We have now completed r2SCAN calculations in GPAW for 11 point defects in crystals that contain lithium, and the table below gives the resulting defect formation energy and outward shift of the neighbours for each of them.

| crystal | crystal structure | defect | defect formation energy (eV) | mean outward shift of neighbours (Å) |
|---|---|---|---|---|
| LiC | Immm | Li vacancy, cell of 31 atoms | 4.537 | 0.1 |
| LiMgAs | half-Heusler | Mg vacancy, cell of 23 atoms | 3.687 | 0.1 |
| Li2Ga2SiGe | P-4m2 | Si vacancy, cell of 23 atoms | 1.600 | 0.1 |
| LiMn2InTe4 | I-42m | In-on-Mn antisite, cell of 32 atoms | 1.011 | 0.2 |
| LiBr | rock salt | Li vacancy, cell of 53 atoms | 0.840 | 0.1 |
| Li2Si | R-3m | Li vacancy (11-fold site), cell of 23 atoms | 0.821 | -0.1 |
| LiZn2Ru | Heusler | Ru-on-Li antisite, cell of 32 atoms | 0.733 | 0.0 |
| Li3Pb | Fm-3m | Li vacancy (next to 8 Li), cell of 31 atoms | 0.571 | -0.1 |
| Li | bcc | Li vacancy, cell of 31 atoms | 0.490 | -0.2 |
| Li3Ag | Fm-3m | Ag-on-Li antisite (next to 8 Li), cell of 32 atoms | 0.298 | -0.1 |
| LiC6 | P6/mmm | Li vacancy, cell of 41 atoms | 0.168 | 0.0 |

The highest defect formation energy in the table belongs to the Li vacancy in LiC (4.537 eV), and the lowest to the Li vacancy in LiC6 (0.168 eV). On the whole, crystals with a higher defect formation energy also tend to have a larger outward shift of the neighbours, although the trend is not without exceptions. This tendency does not hold everywhere. The Li vacancy in LiC has a higher defect formation energy than the In-on-Mn antisite in LiMn2InTe4 (4.537 eV against 1.011 eV), yet its outward shift of the neighbours of 0.1 Å is smaller than the 0.2 Å of the In-on-Mn antisite in LiMn2InTe4.